### Calculated band gap, density and lattice parameter a of crystals of space group C2 that contain oxygen

The band gap, density and lattice parameter a in this table belong to 6 crystals of space group C2 that contain oxygen and result from calculations with rSCAN in VASP. The formula alone fixes the mean atomic mass, so this column does not come from the calculations.

```json
[
  {"crystal": "SnSiO4", "band gap (eV)": 3.206, "density (g/cm³)": 3.31, "a (Å)": 9.01, "mean atomic mass (u)": 35},
  {"crystal": "Ge2SnO6", "band gap (eV)": 3.264, "density (g/cm³)": 4.53, "a (Å)": 9.14, "mean atomic mass (u)": 40},
  {"crystal": "Si2SnO6", "band gap (eV)": 4.070, "density (g/cm³)": 3.58, "a (Å)": 9.21, "mean atomic mass (u)": 30},
  {"crystal": "Hf2SnO6", "band gap (eV)": 4.237, "density (g/cm³)": 4.59, "a (Å)": 10.40, "mean atomic mass (u)": 64},
  {"crystal": "SiGeO4", "band gap (eV)": 4.631, "density (g/cm³)": 2.93, "a (Å)": 8.98, "mean atomic mass (u)": 27},
  {"crystal": "SiO2", "band gap (eV)": 6.507, "density (g/cm³)": 1.96, "a (Å)": 7.60, "mean atomic mass (u)": 20}
]
```

- In general, a higher density goes with a larger lattice parameter a in this table.
- Compare Ge2SnO6 and Si2SnO6: the density is 4.53 g/cm³ for Ge2SnO6 and 3.58 g/cm³ for Si2SnO6, while the lattice parameter a is 9.14 Å and 9.21 Å. So Ge2SnO6 has the higher density but a smaller lattice parameter a.
- Of all entries, Hf2SnO6 shows the largest lattice parameter a (10.40 Å) and SiO2 the smallest (7.60 Å).